## Results for crystals of space group Amm2 that contain arsenic: density and band gap

Listed here are the density and band gap of 11 crystals of space group Amm2 that contain arsenic, as obtained from r2SCAN calculations run in VASP 6.6.1.

```
crystal       density (g/cm³)  band gap (eV)
TaWMoAs3               11.424          0.000
Cu8SbAs3                8.129          0.000
Ga4Sb3As                5.462          0.000
Hf2Ni8As3P             10.076          0.000
Ga3InSb2As2             5.458          0.000
SrCa3Zn2As4             3.632          0.616
Al2In2SbAs2P            4.607          0.688
AlB3As4                 4.645          0.743
AlIn3As2P2              4.729          1.034
Ga3InAsP3               4.600          1.307
Ca8BiAs3O2              3.918          1.541
```

There is a tendency for the band gap to be smaller when the density is higher. The tendency does not hold for AlIn3As2P2 and SrCa3Zn2As4. With 4.729 g/cm³ against 3.632 g/cm³, AlIn3As2P2 has the higher density, but with 1.034 eV against 0.616 eV, its band gap is larger.